**Crystals of space group P4mm that contain selenium compared by lattice parameter a and density of states near the Fermi level**

The table below lists the lattice parameter a and density of states near the Fermi level of 8 crystals of space group P4mm that contain selenium, all calculated with PBE+D3(BJ) in VASP 6.6.1.

| crystal | a (Å) | DOS within 0.2 eV of the Fermi level (states/eV per atom) |
|---|---|---|
| WPbSe2N2 | 3.9085 | 0.33 |
| WSnSe2N2 | 3.7839 | 0.41 |
| Ta4SeS | 3.3319 | 0.51 |
| Cu4Te3Se | 3.7656 | 0.54 |
| Fe4Te3Se | 3.5750 | 0.66 |
| Mn4Te3Se | 3.6391 | 0.74 |
| Cr4Te3Se | 3.5672 | 0.75 |
| CeBiSe2Cl2 | 4.3120 | 1.21 |

The lattice parameter a does not appear to follow the density of states near the Fermi level in any clear way for this set of crystals. The lattice parameter a ranges from 3.3319 Å for Ta4SeS up to 4.3120 Å for CeBiSe2Cl2.